Each row is one of 8 sheets that contain selenium. The columns give the effective hole mass and effective electron mass. These are calculated values, obtained with GLLB-SC in GPAW 26.7.0. Structure relaxation was done with r2SCAN+D3(BJ) prior to the calculations listed here.

| crystal | form | hole mass (mₑ) | electron mass (mₑ) |
|---|---|---|---|
| Ga2TeSe | single layer | 0.21 | 0.2 |
| SnSeS | 3 layers | 0.44 | 0.4 |
| Hf2Se3S | single layer | 0.23 | 0.4 |
| HfSeS | 3 layers | 0.23 | 0.4 |
| WMoSeS3 | 2 layers | 1.18 | 0.4 |
| WMoSe2S2 | single layer | 0.49 | 0.4 |
| Ga2SeS | 3 layers | 4.83 | 0.5 |
| WMoSe3S | 2 layers | 1.37 | 0.5 |

The effective hole mass is largest for Ga2SeS and smallest for Ga2TeSe. The values are 4.83 mₑ and 0.21 mₑ. Sorting by effective hole mass roughly sorts by effective electron mass too. Crystals with a larger effective hole mass mostly have a larger effective electron mass.